**Calculated densities of states near the Fermi level of crystals of space group C2**

For 12 crystals of space group C2, the densities of states near the Fermi level were calculated with r2SCAN, using VASP. The results are given in the table below. Before these calculations, the structures were relaxed with PBE. The mean atomic mass column follows from the chemical formula and does not depend on the calculations.

```json
[
  {"crystal": "Ti2SiGe3", "mean atomic mass (u)": 56.95, "DOS within 0.2 eV of the Fermi level (states/eV per atom)": 0.339},
  {"crystal": "TiTa2Si4Ge2", "mean atomic mass (u)": 74.15, "DOS within 0.2 eV of the Fermi level (states/eV per atom)": 0.242},
  {"crystal": "Cu3Au7", "mean atomic mass (u)": 156.94, "DOS within 0.2 eV of the Fermi level (states/eV per atom)": 0.300},
  {"crystal": "ZrTa2Si4Ge2", "mean atomic mass (u)": 78.97, "DOS within 0.2 eV of the Fermi level (states/eV per atom)": 0.216},
  {"crystal": "CdSnTeSe", "mean atomic mass (u)": 109.42, "DOS within 0.2 eV of the Fermi level (states/eV per atom)": 0.178},
  {"crystal": "Cu3Pt7", "mean atomic mass (u)": 155.62, "DOS within 0.2 eV of the Fermi level (states/eV per atom)": 1.125},
  {"crystal": "TiTaSi2Ge2", "mean atomic mass (u)": 71.71, "DOS within 0.2 eV of the Fermi level (states/eV per atom)": 0.280},
  {"crystal": "Ta2NbSi4Ge2", "mean atomic mass (u)": 79.16, "DOS within 0.2 eV of the Fermi level (states/eV per atom)": 0.337},
  {"crystal": "HfTiSi2Ge2", "mean atomic mass (u)": 71.30, "DOS within 0.2 eV of the Fermi level (states/eV per atom)": 0.326},
  {"crystal": "Ta2WSi4Ge2", "mean atomic mass (u)": 89.26, "DOS within 0.2 eV of the Fermi level (states/eV per atom)": 0.280},
  {"crystal": "AuB3O6", "mean atomic mass (u)": 32.54, "DOS within 0.2 eV of the Fermi level (states/eV per atom)": 0.152},
  {"crystal": "Ta3Si5Ge", "mean atomic mass (u)": 83.99, "DOS within 0.2 eV of the Fermi level (states/eV per atom)": 0.344}
]
```

The mean atomic mass does not follow the density of states near the Fermi level in any clear way across this set.